The table below lists the surface energy, mean nearest-neighbour distance and work function of 15 films that contain tantalum, all calculated with LDA in VASP 6.6.1.

\begin{tabular}{lrrrrr}
\hline
crystal & crystal structure & film & surface energy (J/m²) & mean nearest-neighbour distance (Å) & work function (eV) \\
\hline
TaNbC2(110) & P4/mmm & 4.4 Å & 2.059 & 2.1192 & 3.7 \\
TaC(110) & zinc blende & 5.0 Å & 2.518 & 2.0200 & 4.3 \\
TiTaAl4(100) & P2/m & 6.0 Å & 1.998 & 2.6955 & 4.4 \\
TaMoC2(11-20) & P-6m2 & 8.8 Å & 3.477 & 2.1016 & 4.4 \\
Hf2Ta3(001) & C2/m & 8.7 Å & 2.468 & 2.7443 & 3.8 \\
Ta2Ni(101) & I4/mcm & 9.4 Å & 3.111 & 2.4942 & 4.5 \\
TaNbSb2(100) & Imm2 & 7.3 Å & 2.033 & 2.7388 & 4.6 \\
TaSi(0001) & P6\_3/mmc & 19.7 Å & 1.552 & 2.4353 & 4.8 \\
Ta2NbAl9(100) & C2/m & 8.5 Å & 2.521 & 2.6715 & 4.4 \\
TaWMo(100) & Fmm2 & 4.7 Å & 3.871 & 2.5183 & 4.3 \\
Li2TaSbN4(010) & C2/m & 4.6 Å & 2.364 & 2.0222 & 4.9 \\
TiTaNbMo3(010) & Cmm2 & 4.5 Å & 2.744 & 2.5623 & 4.8 \\
TaV2W3(010) & Cmmm & 8.9 Å & 3.130 & 2.6168 & 5.0 \\
TaNbN2(11-20) & P-6m2 & 8.8 Å & 3.506 & 2.1300 & 4.5 \\
HfTaC2(11-20) & R-3m & 4.8 Å & 4.109 & 2.1651 & 4.1 \\
\hline
\end{tabular}

Knowing the work function of a crystal here does not tell you much about its surface energy, since the two are not related in any obvious way. Of all the crystals in the table, TaV2W3(010) has the largest work function at 5.0 eV, while TaNbC2(110) has the smallest at 3.7 eV. For the 4 crystals that contain carbon, the work function averages 4.1 eV, whereas the other crystals come to 4.5 eV on average.